The calculations used revPBE as implemented in GPAW 26.7.0. They were carried out for 13 films with (110) faces. The table gives the resulting electron affinity, minimum direct gap and ionisation energy. The crystal structures had been relaxed with PBEsol before these calculations.

| crystal | crystal structure | film | electron affinity (eV) | minimum direct gap (eV) | ionisation energy (eV) |
|---|---|---|---|---|---|
| GaP(110) | zinc blende | 3.8 Å | 3.5 | 2.244 | 5.420 |
| CsCl(110) | CsCl type | 5.8 Å | 1.0 | 4.374 | 5.346 |
| AlN(110) | zinc blende | 10.8 Å | 2.8 | 2.780 | 5.453 |
| Zn2SeO(110) | – | 8 Å, O at the surface | 4.6 | 0.640 | 5.276 |
| AgGaS2(110) | I-42d | 6.0 Å | 4.0 | 1.897 | 5.893 |
| WSnTe2S2(110) | Imm2 | 5.4 Å | 4.5 | 0.595 | 5.006 |
| CaYAsS(110) | P4/mmm | 11.4 Å | 3.5 | 0.342 | 3.864 |
| NaCl(110) | rock salt | 11.9 Å | 1.6 | 4.528 | 6.173 |
| ZrO2(110) | I4_1/amd | 7.1 Å | 2.7 | 3.088 | 5.775 |
| PbSe(110) | rock salt | 8.6 Å | 3.2 | 1.141 | 4.353 |
| CdGeAs2(110) | – | 8 Å, As at the surface | 4.2 | 0.849 | 4.860 |
| Cd2Ge2BiAs3(110) | – | 8 Å, Bi at the surface | 3.9 | 0.677 | 4.293 |
| ScInN2(110) | P4/mmm | 9.1 Å | 3.6 | 0.629 | 3.719 |

NaCl(110) has the largest minimum direct gap of the table, 4.528 eV. CaYAsS(110) has the smallest, 0.342 eV. In most pairs of crystals, the one with the higher ionisation energy also has the larger minimum direct gap. An exception appears with AgGaS2(110) and CsCl(110). With 5.893 eV, AgGaS2(110) has the higher ionisation energy, while CsCl(110) has 5.346 eV. The minimum direct gap of AgGaS2(110), 1.897 eV, is smaller than the 4.374 eV of CsCl(110). The tendency also fails for Zn2SeO(110) relative to PbSe(110). Here Zn2SeO(110) is the crystal with the higher ionisation energy, 5.276 eV as opposed to 4.353 eV. Its minimum direct gap, however, is smaller than that of PbSe(110), with 0.640 eV as opposed to 1.141 eV. CsCl(110) and Zn2SeO(110) are close in ionisation energy, with 5.346 eV and 5.276 eV. They are far apart in minimum direct gap, with 4.374 eV and 0.640 eV. The 3 crystals that contain arsenic have a mean minimum direct gap of 0.623 eV. The others have a mean of 2.192 eV.